### Films that contain sulfur: ionisation energy, electron affinity and band gap

The table below holds 7 films that contain sulfur. Its columns give the ionisation energy, electron affinity and band gap. The values come from calculations with revPBE in Quantum ESPRESSO 7.5. Before these calculations, all structures had been relaxed with PBEsol.

```
crystal            crystal structure                    film  ionisation energy (eV)  electron affinity (eV)  band gap (eV)
MgCdSeS(11-20)                  P3m1                   8.3 Å                    6.16                    3.69          2.470
ZnCdTeS(110)                       –   9 Å, S at the surface                    5.40                    4.22          1.183
CdHgS2(11-20)                      –   8 Å, S at the surface                    5.80                    4.36          1.441
CdHgTeS(11-20)                     –  8 Å, Te at the surface                    5.30                    3.80          1.498
GeSnS2(010)                       Cm                   7.8 Å                    4.53                    3.59          0.940
CdHgSeS(11-20)                     –  8 Å, Se at the surface                    5.61                    4.21          1.399
Mg2Zn2SeS3(11-20)               P3m1                   9.8 Å                    5.84                    3.16          2.678
```

The band gap is largest for Mg2Zn2SeS3(11-20) (2.678 eV). It is smallest for GeSnS2(010) (0.940 eV). A larger band gap usually means a higher ionisation energy in this table. The link is a tendency, not an exact one. Compare CdHgTeS(11-20) with CdHgSeS(11-20). The band gap of CdHgTeS(11-20) is larger, 1.498 eV against 1.399 eV. But the ionisation energy of CdHgTeS(11-20) is lower, 5.30 eV against 5.61 eV. Among the crystals that contain selenium, 3 in all, the mean band gap is 2.182 eV. Among the remaining ones it is 1.266 eV.